What we had here were 15 crystals that contain gallium, and for each of them we calculated the Young's modulus and Poisson's ratio with PBEsol, using VASP.

| crystal | structure | Young's modulus (GPa) | Poisson's ratio |
|---|---|---|---|
| AlGaS3 | Cc | 59 | 0.22 |
| Sc5GaN6 | C2/m | 354 | 0.23 |
| Ga5Sb3P2 | R3m | 91 | 0.25 |
| Ga4Sb3As | P-43m | 82 | 0.25 |
| Al3GaO6 | R3 | 342 | 0.26 |
| GaAlSb2 | P3m1 | 74 | 0.27 |
| Ga2CdSiAs4 | I-42m | 95 | 0.27 |
| Ga2InAs2P | I-4m2 | 96 | 0.27 |
| Al4Ga2Sb3P3 | Pm | 92 | 0.27 |
| Al2GaIn2P5 | Cm | 104 | 0.28 |
| Al2GaIn2As5 | R3m | 86 | 0.28 |
| Li2MgGa | P6_3/mmc | 33 | 0.32 |
| AlGaIn2S6 | R3 | 82 | 0.34 |
| ZnGaNi2 | P4/mmm | 110 | 0.39 |
| Ga2Pd | antifluorite | 53 | 0.42 |

We looked for a link between Poisson's ratio and Young's modulus and, for these crystals, did not find a clear one.